For 11 point defects in crystals that contain titanium, we calculated the change in volume per atom and substitution energy with PET-OMat-S+D3(BJ) in UPET 0.3.1, and the results are listed in the table.

```
crystal    crystal structure                                                                defect  change in volume (%)  substitution energy (eV)
ZrTiO4                 I-4m2     Bi-doped, −1% biaxial strain in the (001) plane, cell of 30 atoms                   3.9                      6.94
Ti2BrN2Cl               Pmm2                                            Te-doped, cell of 24 atoms                   1.2                      2.51
TiSiC2                  P3m1                                            Sb-doped, cell of 32 atoms                   2.6                      2.18
ZrTiSeS3                P3m1                                             P-doped, cell of 24 atoms                  −1.1                      1.70
TiSn2Se5S               P3m1                                            Sb-doped, cell of 36 atoms                   0.5                      1.41
TiSnS4                 P-3m1  Bi-doped, −1.2% biaxial strain in the (0001) plane, cell of 24 atoms                   0.7                      2.27
Sr3Ti2O7              I4/mmm                                            Zr-doped, cell of 48 atoms                   1.9                     −0.30
Sr2Ti3O8                C2/m                                            In-doped, cell of 26 atoms                   3.5                      6.43
TiPb2S6                P-3m1                                            Al-doped, cell of 36 atoms                  −2.8                     −2.06
Ti5Pd3Si8                 Pm                                            Au-doped, cell of 32 atoms                   0.9                      1.48
TiSnF8                  Cmmm                                            Pb-doped, cell of 40 atoms                   4.3                      7.28
```

If we sort the table by substitution energy, Pb-doped TiSnF8 comes out on top with 7.28 eV and Al-doped TiPb2S6 at the bottom with −2.06 eV. On the whole, change in volume per atom and substitution energy move in the same direction here. Crystals with a larger change in volume per atom mostly show a higher substitution energy. The tendency does not hold everywhere. Take Zr-doped Sr3Ti2O7 and P-doped ZrTiSeS3: Zr-doped Sr3Ti2O7 has the larger change in volume per atom, 1.9 % against −1.1 %, but its substitution energy of −0.30 eV is lower than the 1.70 eV of P-doped ZrTiSeS3. It helps to group the crystals. Those that contain sulfur, 4 in all, have a mean substitution energy of 0.83 eV, while the others come to 3.79 eV. All defects here are neutral. Their energies refer to atoms exchanged with the pure elements.